## Computed Debye temperature, Young's modulus, minimum direct gap and maximum zone-centre phonon frequency without LO shift for a set of crystals of space group Pnnm

The table below lists the Debye temperature, Young's modulus, minimum direct gap and maximum zone-centre phonon frequency without LO shift of 8 crystals of space group Pnnm. All values were calculated with PBEsol in the unnamed code.

| crystal | elastic Debye temperature (K) | Young's modulus (GPa) | minimum direct gap (eV) | max. phonon at Γ, no LO shift (cm⁻¹) |
|---|---|---|---|---|
| FeP2 | 797 | 392.23 | 0.681 | 494.77 |
| MgNb2S4 | 457 | 146.10 | 0.908 | 434.54 |
| OsP2 | 558 | 397.58 | 1.117 | 537.08 |
| CaI2 | 141 | 22.25 | 3.339 | 193.65 |
| CaBr2 | 181 | 26.76 | 4.509 | 210.99 |
| MgCl2 | 356 | 55.02 | 4.777 | 316.71 |
| CaCl2 | 258 | 31.21 | 5.360 | 247.45 |
| CaF2 | 393 | 63.97 | 6.836 | 426.95 |

The highest Young's modulus in the table is found for OsP2 (397.58 GPa), and the lowest Young's modulus for CaI2 (22.25 GPa). If the crystals are sorted by maximum zone-centre phonon frequency without LO shift, exactly the same order is obtained as when they are sorted by Young's modulus, without a single exception.